Volume per atom, effective hole mass, elastic constant C33 and maximum zone-centre phonon frequency without LO shift for a set of crystals that contain gallium

This table contains 9 crystals that contain gallium. Their volume per atom, effective hole mass, elastic constant C33 and maximum zone-centre phonon frequency without LO shift were computed with r2SCAN in the unnamed plane-wave code.

```
crystal      structure  volume per atom (Å³)  hole mass (mₑ)  C33 (GPa)  max. phonon at Γ, no LO shift (cm⁻¹)
Al2GaInSb4       P-4m2                 30.65           0.128       79.6                                 328.3
Al3GaIn2Sb6       P3m1                 31.20           0.134      110.0                                 324.0
Al2GaSbAs2        P3m1                 24.98           0.190      138.0                                 371.4
GaAlAs2           P3m1                 22.83           0.203      163.3                                 359.9
AlGaIn4N6         P3m1                 14.00           0.236      289.2                                 768.4
GaBP2            P-4m2                 15.66           0.243      238.5                                 681.6
AlGaAg2S4          I-4                 21.37           0.742       80.9                                 433.2
AlGaTeO6       P-42_1m                  9.99           1.378      486.9                                 815.6
Ga2MoO6       P4_2/mnm                 10.32           1.709      452.3                                 842.0
```

As a rule, crystals whose elastic constant C33 is higher have a smaller volume per atom. The tendency is not followed by Al2GaSbAs2 and AlGaAg2S4. Although the elastic constant C33 of Al2GaSbAs2 is higher (138.0 GPa against 80.9 GPa), its volume per atom is larger than that of AlGaAg2S4 (24.98 Å³ against 21.37 Å³). Values of elastic constant C33 extend from 79.6 GPa, calculated for Al2GaInSb4, up to 486.9 GPa, calculated for AlGaTeO6.